### Point defects in crystals that contain tin: distance to the site's neighbours and change in volume per atom

For 15 point defects in crystals that contain tin, the distance to the site's neighbours and change in volume per atom were calculated with PET-OMat-S using UPET and are given below.

| crystal | crystal structure | defect | mean distance to neighbours (Å) | change in volume (%) |
|---|---|---|---|---|
| SnC | Pnnm | 6.25% As | 2.1274 | −1.257 |
| ZnSnO3 | R32 | N-doped, cell of 40 atoms | 2.1073 | 0.281 |
| Cu2AgSn | Amm2 | 25% As | 2.8971 | −0.839 |
| Ni4CuAuSn2 | R-3m | 6.25% Fe | 2.7851 | 0.219 |
| SnPb4TeSe4 | Cm | Sb-doped, cell of 30 atoms | 2.9858 | −0.079 |
| Si6Ge5Sn | P3m1 | P-doped, cell of 36 atoms | 2.4893 | −0.257 |
| Si6SnC | P-42m | 16.7% In | 2.5989 | 7.244 |
| Cu4SnP10 | R3m | 5% Ge | 2.3465 | 0.969 |
| Si2Ge3SnN8 | Imm2 | B-doped, cell of 28 atoms | 2.0564 | 1.021 |
| GeSnSb2 | I-42d | 25% Bi | 3.1638 | 1.946 |
| Si4Ge3Sn3 | Imm2 | 25% Ga | 2.6174 | 1.628 |
| Sn3TeSe2 | P-3m1 | As-doped, cell of 24 atoms | 2.9791 | −1.120 |
| CoSn2 | I4/mcm | 6.25% Sb | 3.1724 | 0.119 |
| Sn4As3 | R-3m | In-doped, cell of 28 atoms | 2.8227 | −0.392 |
| Si5Ge6Sn | P3m1 | 16.7% C | 2.1995 | −9.121 |

Within this set, the distance to the site's neighbours gives no clear indication of the change in volume per atom. The change in volume per atom ranges from −9.121 % for Si5Ge6Sn with 16.7% C to 7.244 % for Si6SnC with 16.7% In.